The band gaps of crystals of space group Pmn2_1 that contain oxygen

For 11 crystals of space group Pmn2_1 that contain oxygen, the following table gives the band gaps as calculated with HSE06 in VASP 6.6.1. All calculations start from crystal structures relaxed with PBEsol. The mean atomic mass is fixed by the formula, so it is not a calculated result like the rest.

| crystal | band gap (eV) | mean atomic mass (u) |
|---|---|---|
| AlHO2 | 8.0 | 15.00 |
| Li3VO4 | 5.7 | 16.97 |
| Li2AlFeO4 | 4.5 | 20.09 |
| Li2AlGaO4 | 5.7 | 21.82 |
| GaHO2 | 5.3 | 25.68 |
| MgZnO2 | 3.6 | 30.42 |
| ScNbO4 | 3.9 | 33.64 |
| InHO2 | 3.7 | 36.96 |
| TaVO5 | 3.1 | 44.56 |
| TaNbO5 | 3.5 | 50.55 |
| HfWO5 | 1.8 | 63.19 |

Looking down the band gap column, the largest value belongs to AlHO2 (8.0 eV) and the smallest to HfWO5 (1.8 eV). As a rule of thumb, the band gap tends to be smaller where the mean atomic mass is higher. There are exceptions. Not every crystal fits, though. Li2AlGaO4 has a higher mean atomic mass than Li2AlFeO4 (21.82 u against 20.09 u), yet a larger band gap (5.7 eV against 4.5 eV). The mean band gap is 6.1 eV among the 3 crystals that contain aluminium, compared with 3.8 eV among the rest. AlHO2 8.0 eV, GaHO2 5.3 eV, InHO2 3.7 eV: along this series, where one element moves down its group, the band gap falls at every step.